Table of density of states near the Fermi level, outward shift of the neighbours and defect formation energy for carbon vacancies

Calculations with PBEsol in VASP were carried out for 17 carbon vacancies, and the resulting density of states near the Fermi level, outward shift of the neighbours and defect formation energy are collected in the table.

\begin{tabular}{lrrrrr}
\hline
crystal & crystal structure & defect & DOS within 0.4 eV of the Fermi level (states/eV per atom) & mean outward shift of neighbours (Å) & defect formation energy (eV) \\
\hline
Ta2VC3 & I4/mmm & C vacancy (next to 2 Ta and 4 V), cell of 29 atoms & 0.424 & 0.172 & -0.201 \\
Ti3CN2 & Immm & C vacancy, cell of 29 atoms & 0.351 & 0.101 & 0.843 \\
HfTiCN & I-4m2 & C vacancy (next to 4 Hf and 2 Ti), cell of 31 atoms & 0.329 & 0.082 & 1.637 \\
Hf4TaC5 & I4/m & C vacancy (next to 5 Hf and 1 Ta), cell of 29 atoms & 0.185 & 0.081 & 1.192 \\
Hf3MoC4 & R-3m & C vacancy (next to 6 Hf), cell of 31 atoms & 0.255 & 0.068 & 1.430 \\
ZrHf5C6 & C2/m & C vacancy (next to 4 Hf and 2 Zr), cell of 23 atoms & 0.208 & 0.067 & 1.490 \\
Zr2Hf2C3N & R3m & C vacancy (next to 6 Hf), cell of 31 atoms & 0.219 & 0.067 & 1.934 \\
Si5Ge2SnC4 & Cm & C vacancy (site 2 of 4), cell of 23 atoms & 0.194 & 0.063 & 1.507 \\
ZrTa4C5 & R-3m & C vacancy (site 3 of 3), cell of 39 atoms & 0.302 & 0.046 & 0.533 \\
TaNbC & P3m1 & C vacancy, cell of 26 atoms & 0.496 & 0.045 & 3.016 \\
Ti2Mo2C3 & R3m & C vacancy (site 2 of 3), cell of 27 atoms & 0.567 & 0.026 & 1.514 \\
Ta3WC2 & P3m1 & C vacancy (next to 3 Ta and 3 W), cell of 23 atoms & 0.492 & 0.002 & 2.649 \\
Nb2CS & P6\_3/mmc & C vacancy, cell of 31 atoms & 0.422 & -0.029 & 1.153 \\
TaNb2CN2 & Immm & C vacancy, cell of 29 atoms & 0.409 & -0.063 & 0.523 \\
NbSiC2 & R3m & C vacancy (next to 3 Nb and 1 Si), cell of 27 atoms & 0.389 & -0.076 & 0.649 \\
TaC & P6\_3mc & C vacancy (site 1 of 2), cell of 31 atoms & 0.412 & -0.161 & 1.243 \\
SnGeSiC & P6\_3mc & C vacancy, cell of 31 atoms & 0.166 & -0.679 & -0.291 \\
\hline
\end{tabular}

No consistent tendency linking density of states near the Fermi level to defect formation energy can be made out from these data.